## Computed Young's modulus and Poisson's ratio for a set of crystals of space group Imm2

The table below lists the Young's modulus and Poisson's ratio of 11 crystals of space group Imm2, calculated with SevenNet-l3i5 in SevenNet 0.13.0.

```json
[
  {"crystal": "YScInN3", "Young's modulus (GPa)": 223.75, "Poisson's ratio": 0.2730},
  {"crystal": "NbSi2C3", "Young's modulus (GPa)": 180.87, "Poisson's ratio": 0.3319},
  {"crystal": "Ga4InAs5", "Young's modulus (GPa)": 73.03, "Poisson's ratio": 0.2848},
  {"crystal": "Mg2Hg3O5", "Young's modulus (GPa)": 55.67, "Poisson's ratio": 0.3983},
  {"crystal": "Zn3TeSe2", "Young's modulus (GPa)": 52.49, "Poisson's ratio": 0.3332},
  {"crystal": "In5Sb2As2P", "Young's modulus (GPa)": 50.02, "Poisson's ratio": 0.3077},
  {"crystal": "Ge7Sn3", "Young's modulus (GPa)": 49.07, "Poisson's ratio": 0.3492},
  {"crystal": "Mg3Se2S", "Young's modulus (GPa)": 46.11, "Poisson's ratio": 0.3366},
  {"crystal": "Mg2Hg3S5", "Young's modulus (GPa)": 40.62, "Poisson's ratio": 0.3548},
  {"crystal": "Mg2Hg3Se5", "Young's modulus (GPa)": 37.26, "Poisson's ratio": 0.3510},
  {"crystal": "Ag2Au6Sn", "Young's modulus (GPa)": 16.54, "Poisson's ratio": 0.4733}
]
```

The highest Young's modulus in the table belongs to YScInN3, at 223.75 GPa, and the lowest to Ag2Au6Sn, at 16.54 GPa. The Young's modulus and the Poisson's ratio broadly move in opposite directions: crystals with a higher Young's modulus mostly show a lower Poisson's ratio. Compare Mg2Hg3O5 with Mg3Se2S: the former has the higher Young's modulus, at 55.67 GPa against 46.11 GPa, but its Poisson's ratio of 0.3983 is higher than the 0.3366 of Mg3Se2S.